Calculations with SevenNet-l3i5 in SevenNet 0.13.0 gave the density and mean nearest-neighbour distance of 8 crystals that contain lutetium. The table below shows the results. Unlike the other values, the mean atomic mass follows directly from the formula.

| crystal | structure | density (g/cm³) | mean nearest-neighbour distance (Å) | mean atomic mass (u) |
|---|---|---|---|---|
| LuGaB4 | Cmmm | 7.861 | 1.9729 | 47.99 |
| LuY5Ta2O14 | C2/m | 6.812 | 2.1032 | 54.79 |
| LuSF | R-3m | 6.806 | 2.4869 | 75.34 |
| Lu2Sn2O7 | C2/m | 6.687 | 2.0090 | 63.58 |
| LuScO3 | R-3c | 6.641 | 2.0240 | 53.58 |
| LaLuSc2O6 | I-42m | 6.460 | 2.1327 | 49.98 |
| LuAl2GaO6 | R3 | 6.436 | 1.9329 | 39.47 |
| CsLuBr2Cl2 | R3m | 4.289 | 2.8898 | 89.76 |

The density does not follow the mean nearest-neighbour distance in any clear way here. Among these crystals, the density is highest for LuGaB4 and lowest for CsLuBr2Cl2. The values are 7.861 g/cm³ and 4.289 g/cm³.